Results for crystals of space group P1 that contain oxygen: band gap and volume per atom

We calculate the band gap and volume per atom of 9 crystals of space group P1 that contain oxygen with PBE in the unnamed code, and the table below gives the results. The column of mean atomic masses needs no calculation, since the formula fixes it.

| crystal | band gap (eV) | mean atomic mass (u) | volume per atom (Å³) |
|---|---|---|---|
| Mg2Ti3O3 | 0.00 | 30 | 13.30 |
| Zr7O16 | 0.00 | 39 | 12.76 |
| HfIn4SiO6 | 0.89 | 63 | 19.25 |
| Bi2Te2O3 | 0.91 | 103 | 25.89 |
| ZrTiAl2O7 | 2.16 | 28 | 10.38 |
| Ba2V3Tl5O12 | 2.81 | 75 | 23.02 |
| ZrTaSiBiO8 | 3.05 | 53 | 12.02 |
| CaTa3AlSi3O16 | 3.14 | 40 | 10.72 |
| HfSi3O8 | 5.02 | 33 | 18.51 |

For the remaining crystals the mean band gap is 1.18 eV, while for the 4 that contain silicon it is 3.02 eV. No clear tendency connects volume per atom and band gap in the table.